The values in the table are not measured but calculated: net spin moments per atom for 10 crystals of four elements, obtained with r2SCAN in VASP. These calculations start from structures that had already been relaxed with PBE+U. Keep in mind that the mean atomic mass needs no calculation of this kind, since the formula alone fixes it.

| crystal | net moment per atom (μB) | mean atomic mass (u) |
|---|---|---|
| CsCrAs2O7 (P-1) | 0.273 | 40.61 |
| CsCrCoF7 (Cmcm) | 0.000 | 37.68 |
| Ba3Nb2CrO9 (P-3m1) | 0.133 | 52.92 |
| YMn3Pb2O8 (P4/mmm) | 0.857 | 56.87 |
| Sr2CaMn2O7 (Cmcm) | 0.000 | 36.43 |
| MgFe3O2F6 (P2_1/c) | 0.000 | 28.15 |
| SrCaMn4O8 (Immm) | 0.000 | 33.96 |
| Ta2VZn2O8 (C2/c) | 0.000 | 51.66 |
| Sr5V3Co2O14 (P-3m1) | 0.208 | 38.87 |
| LiCrTl2F6 (Fm-3m) | 0.300 | 58.17 |

On the whole, a higher mean atomic mass goes with a larger net spin moment per atom in this table. Not every pair follows this. Although Ba3Nb2CrO9 has a higher mean atomic mass than CsCrAs2O7 (52.92 u against 40.61 u), its net spin moment per atom is smaller (0.133 μB against 0.273 μB). Comparing Ta2VZn2O8 with Sr5V3Co2O14 gives a further exception. With a mean atomic mass of 51.66 u, Ta2VZn2O8 lies above Sr5V3Co2O14 at 38.87 u, so Ta2VZn2O8 has the higher mean atomic mass. Even so, its net spin moment per atom of 0.000 μB is smaller than the 0.208 μB found for Sr5V3Co2O14.